The density and formation energy listed here for 8 crystals of two elements are calculated values (PBEsol, the unnamed code).

```
crystal     structure  density (g/cm³)  formation energy (eV/atom)
Hf3As2           C2/m           11.993                      −0.893
Pt2W             Immm           21.231                      −0.376
Ta2Mo3         I4/mmm           13.385                      −0.187
In2Ir    antifluorite           11.086                      −0.143
GaSb         wurtzite            5.579                      −0.110
Ga4Ag3         I4/mmm            8.398                      −0.006
TaV6           I4/mmm            8.448                       0.017
Zn2Si    antifluorite            5.365                       0.112
```

A higher formation energy generally goes with a lower density here, though not in every case. An exception: TaV6 has a higher formation energy than GaSb (0.017 eV/atom against −0.110 eV/atom), yet its density is higher (8.448 g/cm³ against 5.579 g/cm³).